Crystals of space group P4/mbm: maximum atomic spin moment and formation energy

Calculations with PBEsol in VASP supply the maximum atomic spin moment and formation energy of 10 crystals of space group P4/mbm, which the following table sets side by side. We take the mean atomic mass straight from each formula rather than from the calculations.

```
crystal,max. spin moment of an atom (μB),formation energy (eV/atom),mean atomic mass (u)
Sr2NbRuO6,0.847,-2.53,47
SrRuO3,1.177,-1.90,47
Gd2Pd2Pb,6.796,-0.84,147
Pr2Au2Sn,2.014,-0.76,159
MnMo2B2,1.953,-0.51,54
MnCr2B2,0.543,-0.49,36
MnW2B2,1.766,-0.46,89
Pr2SnPb2,2.125,-0.44,163
MnFeB,1.160,-0.41,41
Mg2CoIr5B2,1.801,-0.36,109
```

No crystal here has a maximum atomic spin moment above that of Gd2Pd2Pb, 6.796 μB, and none falls below that of MnCr2B2, 0.543 μB. Crystals with a larger maximum atomic spin moment mostly have a higher mean atomic mass as well. Compare Gd2Pd2Pb with Pr2Au2Sn. The maximum atomic spin moment is larger for Gd2Pd2Pb, 6.796 μB against 2.014 μB, and still the mean atomic mass of Gd2Pd2Pb is lower: 147 u against 159 u. Here the maximum atomic spin moment follows no simple path down the group: MnCr2B2 0.543 μB, MnMo2B2 1.953 μB, MnW2B2 1.766 μB.